A table of change in volume per atom and maximum gap near the Fermi level for point defects in crystals that contain zinc

Listed in the table are the change in volume per atom and maximum gap near the Fermi level of 13 point defects in crystals that contain zinc, computed with LDA using the CP2K code.

| crystal | crystal structure | defect | change in volume (%) | max. gap near the Fermi level (eV) |
|---|---|---|---|---|
| ZnS | P6_3mc | Te-doped, cell of 48 atoms | 1.69 | 1.61 |
| ZnSiP2 | I-42d | 25% Sn | 4.38 | 1.18 |
| ZnGeP2 | I-42d | Cd-doped, cell of 40 atoms | 1.22 | 1.11 |
| Zn5Se2S3 | R3m | 6.67% Ga | 1.37 | 1.06 |
| ZnSe | wurtzite | 5.56% Al, +2% biaxial strain in the (0001) plane | -0.12 | 0.88 |
| Zn3CdTe4 | Pm | 16.7% Al | 1.66 | 0.87 |
| Zn5CdTeSe5 | Cm | 6.67% Cu | -0.75 | 0.79 |
| ZnO | zinc blende | 12.5% Pb | 7.76 | 0.62 |
| ZnTe | wurtzite | Sn-doped, cell of 36 atoms | 2.67 | 0.55 |
| CaZn3O4 | R3m | 25% F | 6.94 | 0.55 |
| ZnSnP2 | I-42d | 10% Te | 2.50 | 0.49 |
| Zn3HgTe4 | Amm2 | 12.5% Sb | -0.65 | 0.40 |
| ZnSnSe2 | R3m | 14.3% Al | 0.33 | 0.29 |

The change in volume per atom and the maximum gap near the Fermi level seem to vary independently in this set of crystals, with no clear pattern linking them. Te-doped ZnS and Zn3CdTe4 with 16.7% Al have nearly the same change in volume per atom, 1.69 % and 1.66 %, but clearly different values of maximum gap near the Fermi level: 1.61 eV and 0.87 eV.